Crystals that contain zinc: band gap and volume per atom

The calculations used WC as implemented in SIESTA. They were carried out for 9 crystals that contain zinc. The table gives the resulting band gap and volume per atom.

```json
[
  {"crystal": "LaZn", "structure": "CsCl type", "band gap (eV)": 0.0, "volume per atom (Å³)": 25.0},
  {"crystal": "Cu2ZnSnSe4", "structure": "I-42m", "band gap (eV)": 0.0, "volume per atom (Å³)": 23.4},
  {"crystal": "ZnHgTeSe", "structure": "P3m1", "band gap (eV)": 0.0, "volume per atom (Å³)": 29.0},
  {"crystal": "Mn4ZnO8", "structure": "R-3m", "band gap (eV)": 0.0, "volume per atom (Å³)": 10.6},
  {"crystal": "Zn5CdO6", "structure": "P3m1", "band gap (eV)": 0.2, "volume per atom (Å³)": 12.4},
  {"crystal": "ZnSiAsP", "structure": "I2_12_12_1", "band gap (eV)": 1.1, "volume per atom (Å³)": 20.4},
  {"crystal": "Zn2SiSnN4", "structure": "Pc", "band gap (eV)": 1.4, "volume per atom (Å³)": 11.9},
  {"crystal": "MgZnO2", "structure": "R-3m", "band gap (eV)": 2.6, "volume per atom (Å³)": 9.6},
  {"crystal": "ZnCO3", "structure": "R-3c", "band gap (eV)": 3.8, "volume per atom (Å³)": 9.3}
]
```

The table shows a tendency. A larger volume per atom usually comes with a smaller band gap. ZnSiAsP and Mn4ZnO8 go against this tendency. ZnSiAsP has the larger volume per atom, 20.4 Å³ against 10.6 Å³. Yet its band gap is larger, 1.1 eV against 0.0 eV.